We calculated the density and lattice parameter a of 12 crystals of space group Fm-3m that contain fluorine with PBEsol, using VASP 6.6.1, and collected the results in the table below. We list the mean atomic mass for reference. It is taken from the formula rather than computed.

| crystal | density (g/cm³) | mean atomic mass (u) | a (Å) |
|---|---|---|---|
| Rb2MoF6 | 3.95 | 42.32 | 8.62 |
| SiH8N2F6 | 2.22 | 10.48 | 8.11 |
| Rb2InBiF6 | 4.64 | 60.87 | 9.55 |
| Na3AsF6 | 2.90 | 25.79 | 8.39 |
| Rb2YInF6 | 3.90 | 48.86 | 9.41 |
| CsK2AlF6 | 3.15 | 35.21 | 9.06 |
| SnF3 | 3.56 | 43.93 | 8.69 |
| Li3AsF6 | 2.83 | 20.97 | 7.90 |
| RbK2YF6 | 2.85 | 36.66 | 9.49 |
| Cs3GaF6 | 4.74 | 58.24 | 9.35 |
| Rb2LiInF6 | 4.60 | 40.67 | 8.37 |
| Na2GaTlF6 | 4.17 | 43.41 | 8.84 |

The lattice parameter a is largest for Rb2InBiF6 (9.55 Å) and smallest for Li3AsF6 (7.90 Å). The lattice parameter a and the mean atomic mass mostly move together here. A crystal with a larger lattice parameter a usually also has a higher mean atomic mass.

For RbK2YF6 against SnF3 it works the other way: the larger lattice parameter a belongs to RbK2YF6 (9.49 Å against 8.69 Å), but the mean atomic mass of RbK2YF6 is lower (36.66 u against 43.93 u). With lattice parameters a of 9.55 Å and 9.49 Å, Rb2InBiF6 and RbK2YF6 are almost level, but the mean atomic mass separates them clearly: 60.87 u against 36.66 u.